Comparing band gaps in crystals that contain zinc

The table below collects the band gaps for 7 crystals that contain zinc, computed with PBE0 in PySCF 2.15.1. Just so it's clear where the structures come from, they had been relaxed with PBE beforehand, not with the method used for these values. Unlike the other columns, the mean atomic mass follows from the formula alone.

\begin{tabular}{lrrr}
\hline
crystal & structure & band gap (eV) & mean atomic mass (u) \\
\hline
ZnHgSe2 & R3m & 1.024 & 106 \\
ZnHgSe2 & P6\_3mc & 1.103 & 106 \\
ZnSiAs2 & I-42d & 2.300 & 61 \\
ZnHgS2 & P6\_3mc & 1.831 & 83 \\
ZnHgSeS & R3m & 1.101 & 94 \\
ZnCdSeS & P3m1 & 2.046 & 72 \\
ZnHgSe2 & P3m1 & 1.039 & 106 \\
\hline
\end{tabular}

As a rough rule in this table, a higher mean atomic mass goes along with a smaller band gap, with some exceptions. Take ZnHgSe2 (P6_3mc) and ZnHgSeS, though. The mean atomic mass of ZnHgSe2 (P6_3mc) is higher, 106 u to 94 u, but its band gap, at 1.103 eV, is larger than the 1.101 eV of ZnHgSeS.